Below you will find 10 crystals of space group R3. Their Young's modulus and elastic constant C11 were computed with PET-OMat-S in UPET 0.3.1.

```
crystal    Young's modulus (GPa)  C11 (GPa)
Mg2NbAlS6                     54      108.6
LaScBi2O6                     63      127.7
LaTiBi2O6                     70      149.4
Li2NbBiO6                    160      177.1
ScBBi2O6                      78      177.5
Fe4Si3Pb                     151      220.1
TaWMoAs3                     271      265.4
Fe4Si3Sn                     220      273.4
TaWMoP3                      322      311.0
TaWMoN3                      454      608.9
```

If you compare pairs of crystals, the one with the higher elastic constant C11 mostly also has the higher Young's modulus. Not every pair follows this. For ScBBi2O6 the elastic constant C11 is 177.5 GPa and the Young's modulus is 78 GPa. For Li2NbBiO6 they are 177.1 GPa and 160 GPa. So the higher elastic constant C11 here comes with the lower Young's modulus. Among these crystals, TaWMoN3 has the highest elastic constant C11 (608.9 GPa) and Mg2NbAlS6 the lowest (108.6 GPa).